Listed below are 17 crystals of space group P4mm that contain copper with their density of states near the Fermi level and lattice parameter a, all calculated with PBE in Quantum ESPRESSO 7.5.

| crystal | DOS within 0.2 eV of the Fermi level (states/eV per atom) | a (Å) |
|---|---|---|
| Sc2Cu3Ru3C2 | 0.422 | 4.04 |
| MnCu3Sb2 | 0.402 | 4.04 |
| InCuO2 | 0.375 | 4.00 |
| FeCu3Sb2 | 0.568 | 3.97 |
| Cu4SbAs | 0.341 | 3.94 |
| BaYFeCuO5 | 0.185 | 3.89 |
| Al2CuRh | 0.439 | 3.26 |
| TiCuRuW | 0.480 | 3.14 |
| MnAlCoCu | 0.458 | 2.95 |
| Al2Ni2CuPt | 0.454 | 2.95 |
| Al3FeNi3Cu | 0.520 | 2.91 |
| AlCuIrRu | 0.902 | 2.88 |
| TaAlCoCu | 0.645 | 2.84 |
| TiAlCoCu | 0.726 | 2.83 |
| CoCu2Ag3 | 0.741 | 2.81 |
| MnZnAlCu | 0.431 | 2.76 |
| CuPtIrRu | 0.703 | 2.73 |

At 0.902 states/eV per atom, the density of states near the Fermi level of AlCuIrRu is the highest listed. BaYFeCuO5 sits at the other end with 0.185 states/eV per atom. Lattice parameter a and density of states near the Fermi level tend to move in opposite directions here: where the lattice parameter a is larger, the density of states near the Fermi level is usually lower. For FeCu3Sb2 (lattice parameter a 3.97 Å, density of states near the Fermi level 0.568 states/eV per atom) and MnZnAlCu (lattice parameter a 2.76 Å, density of states near the Fermi level 0.431 states/eV per atom), the tendency fails: the larger lattice parameter a belongs to FeCu3Sb2, yet its density of states near the Fermi level is higher. Sc2Cu3Ru3C2 is another exception: its lattice parameter a is larger than that of BaYFeCuO5 (4.04 Å vs. 3.89 Å), yet its density of states near the Fermi level is higher (0.422 states/eV per atom vs. 0.185 states/eV per atom).